Below are 14 crystals of space group I-4m2 with their mean nearest-neighbour distance, effective hole mass, effective electron mass and minimum direct gap, all computed at the LDA level using CP2K.

| crystal | mean nearest-neighbour distance (Å) | hole mass (mₑ) | electron mass (mₑ) | minimum direct gap (eV) |
|---|---|---|---|---|
| MgCd4Te3Se2 | 2.69 | 0.171 | 0.065 | 0.67 |
| AlIn2SbP2 | 2.51 | 0.118 | 0.060 | 0.41 |
| Mg2Zn2CdSe5 | 2.49 | 0.307 | 0.112 | 1.27 |
| AlIn2AsP2 | 2.47 | 0.153 | 0.077 | 0.84 |
| Zn5TeSe4 | 2.45 | 0.209 | 0.084 | 0.98 |
| Ga3As2P | 2.39 | 0.115 | 0.051 | 0.83 |
| Al2InP3 | 2.38 | 0.280 | 0.321 | 1.67 |
| Zn2CdS3 | 2.34 | 0.313 | 0.141 | 1.48 |
| La3Ti2N3O4 | 2.12 | 0.548 | 0.394 | 0.86 |
| AlIn2N3 | 2.02 | 0.223 | 0.100 | 0.61 |
| Sc2AlN3 | 1.99 | 3.787 | 0.634 | 2.29 |
| Si2C3 | 1.80 | 0.601 | 0.357 | 1.59 |
| ScVSi2O8 | 1.68 | 2.096 | 2.179 | 1.18 |
| VGaSi2O8 | 1.66 | 1.676 | 2.002 | 1.50 |

Across the table, effective electron mass and mean nearest-neighbour distance mostly move in opposite directions, a larger effective electron mass usually meaning a smaller mean nearest-neighbour distance. Compare Mg2Zn2CdSe5 and Ga3As2P: Mg2Zn2CdSe5 has the larger effective electron mass, 0.112 mₑ against 0.051 mₑ, yet its mean nearest-neighbour distance of 2.49 Å is larger than the 2.39 Å found for Ga3As2P. The largest mean nearest-neighbour distance in the table belongs to MgCd4Te3Se2 (2.69 Å), the smallest to VGaSi2O8 (1.66 Å). These results say nothing about whether each crystal can be made, and some are known only on paper.